# Calculated degrees of spin polarisation near the Fermi level of crystals of three elements

We calculated the degrees of spin polarisation near the Fermi level of 13 crystals of three elements with PBEsol in GPAW 26.7.0. The table collects the results. Prior to these calculations, the structures were relaxed with PBE+D3(BJ). The mean atomic mass follows from the formula and is not a calculated result.

```
crystal         mean atomic mass (u)  degree of spin polarisation (%)
TaFeS4 (P-6m2)                 60.84                             14.9
VWS4 (P-6m2)                   60.50                             22.7
VBiS4 (P-6m2)                  64.69                             27.1
HfVSe4 (C2/m)                  90.89                             68.1
VNiS4 (P-6m2)                  39.65                             24.3
VBiTe4 (P-6m2)                128.39                             23.9
ReWSe4 (P-6m2)                114.32                              5.7
ReMo2S6 (P3m1)                 63.39                              8.0
Re2TeS3 (P3m1)                 99.37                             12.8
VCrS4 (P-6m2)                  38.53                              9.5
FeSbS4 (P-6m2)                 50.97                             35.7
V2SeS3 (P3m1)                  46.17                             19.5
VMoS4 (P-6m2)                  45.86                             22.9
```

In this set, the mean atomic mass does not follow the degree of spin polarisation near the Fermi level in any clear way. Averaged over the 3 crystals that contain rhenium, the degree of spin polarisation near the Fermi level is 8.8 %. The remaining crystals average 26.9 %. The degree of spin polarisation near the Fermi level does not follow one direction along VCrS4 9.5 %, VMoS4 22.9 %, VWS4 22.7 %, in which one element moves down its group.